**A worked example: bulk modulus and maximum zone-centre phonon frequency without LO shift in crystals of space group Pm**

Each row of the table is one of 11 crystals of space group Pm, and the columns give the bulk modulus and maximum zone-centre phonon frequency without LO shift. These values were obtained by calculation with MACE-MPA-0 in MACE.

```
crystal      bulk modulus (GPa)  max. phonon at Γ, no LO shift (cm⁻¹)
Ta4NbW3C4                   293                                   567
Ta4NbMo3C4                  270                                   569
TiTaTe2Se2                   19                                   263
MgHg5Se3S3                   44                                   298
CrMoBiSb3                    60                                   225
Al4Ga4As5N3                  73                                   534
Co2Pd2Si3Ge                 154                                   351
Ni3IrSi4                    169                                   393
Ta4NbCr3C4                  228                                   638
CoNi2PtSi4                  174                                   391
Ni2PdRuGe4                  127                                   254
```

A crystal with a higher maximum zone-centre phonon frequency without LO shift will, more often than not, also have a higher bulk modulus. The trend breaks for TiTaTe2Se2 and CrMoBiSb3: TiTaTe2Se2 has a higher maximum zone-centre phonon frequency without LO shift (263 cm⁻¹, against 225 cm⁻¹ for CrMoBiSb3), but the bulk modulus of TiTaTe2Se2 is lower, at 19 GPa against 60 GPa. A second case worth looking at involves MgHg5Se3S3 and Ni2PdRuGe4. Here MgHg5Se3S3 has the higher maximum zone-centre phonon frequency without LO shift, with 298 cm⁻¹ against 254 cm⁻¹ for Ni2PdRuGe4. Its bulk modulus, however, is lower, at 44 GPa compared with 127 GPa for Ni2PdRuGe4. In Ta4NbCr3C4 638 cm⁻¹, Ta4NbMo3C4 569 cm⁻¹, Ta4NbW3C4 567 cm⁻¹, a single element is replaced by the next one down its group each time, and the maximum zone-centre phonon frequency without LO shift goes down with each replacement. If we take only the crystals that contain niobium, there are 3 of them, and their mean maximum zone-centre phonon frequency without LO shift is 591 cm⁻¹. The remaining ones come to 339 cm⁻¹. The highest maximum zone-centre phonon frequency without LO shift belongs to Ta4NbCr3C4 (638 cm⁻¹), the lowest to CrMoBiSb3 (225 cm⁻¹).